The table gives the change in volume per atom and distance to the site's neighbours calculated for 14 point defects in crystals that contain chlorine. The calculations were performed with SevenNet at the SevenNet-0 level.

```
crystal	crystal structure	defect	change in volume (%)	mean distance to neighbours (Å)
Li6ClF5	P2/m	O-doped, cell of 24 atoms	-5.80	2.05
Cs2TeCl6	Fm-3m	Ba-doped, cell of 36 atoms	-2.81	3.53
PbClF	P4/nmm	25% In, −1.5% biaxial strain in the (001) plane	-1.65	2.33
K2BrCl	R-3m	O-doped, cell of 28 atoms	-1.33	2.91
K2PdCl6	Fm-3m	4.17% S	-1.01	2.23
Sr2NCl	R-3m	O-doped, +1% biaxial strain in the (0001) plane, cell of 28 atoms	-0.32	2.66
BaMgCl2F2	Cm	O-doped, cell of 24 atoms	-0.10	2.01
Pb2BrClF2	P4mm	S-doped, cell of 24 atoms	0.26	3.14
CsCl	rock salt	Ba-doped, cell of 32 atoms	0.41	3.09
BaClF	P4/nmm	25% O	0.66	2.70
LaCl3	P6_3/m	Se-doped, cell of 24 atoms	1.88	3.36
Cu3TeS3Cl	Cm	16.7% Cd, −1.6% biaxial strain in the (10-10) plane	3.27	2.55
Sc2PCl3	P4/mmm	Pb-doped, cell of 24 atoms	4.54	2.75
Li2BrCl	P4/mmm	Ca-doped, cell of 32 atoms	4.71	2.77
```

The largest distance to the site's neighbours in the table is found for Ba-doped Cs2TeCl6 (3.53 Å), and the smallest for O-doped BaMgCl2F2 (2.01 Å). No consistent trend linking the change in volume per atom to the distance to the site's neighbours can be identified from the values listed. Nearly the same distance to the site's neighbours is calculated for O-doped Li6ClF5 (2.05 Å) and O-doped BaMgCl2F2 (2.01 Å), while the values of the change in volume per atom, −5.80 % and −0.10 %, are clearly different. When the crystals are grouped, the 5 that contain fluorine show a mean distance to the site's neighbours of 2.45 Å, while the remainder show 2.87 Å.